## Minimum direct gaps of crystals that contain selenium

Calculated values, GLLB-SC in GPAW 26.7.0: minimum direct gaps for 8 crystals that contain selenium, one row per crystal. I used structures relaxed beforehand with HSE06+D3. I took the mean atomic mass from the formula, not from the calculations.

| crystal | mean atomic mass (u) | minimum direct gap (eV) |
|---|---|---|
| Se2C (Pnma) | 56.7 | 3.93 |
| Zr3SeS5 (R3) | 57.0 | 2.37 |
| AlIn2Se3 (P1) | 82.3 | 2.00 |
| MoSe2 (R3m) | 84.6 | 1.98 |
| GaSe (R3m) | 74.3 | 1.84 |
| InSe (P6_3/mmc) | 96.9 | 1.16 |
| W2TeSe2S (P3m1) | 114.2 | 1.16 |
| InSe (R3m) | 96.9 | 1.12 |

Of all rows, Se2C shows the largest minimum direct gap, at 3.93 eV. The smallest minimum direct gap belongs to InSe (R3m), at 1.12 eV. Where the minimum direct gap is larger, the mean atomic mass is usually lower. The rule is not strict. One exception is W2TeSe2S: its minimum direct gap is larger than that of InSe (R3m) (1.16 eV against 1.12 eV), yet its mean atomic mass is higher (114.2 u against 96.9 u).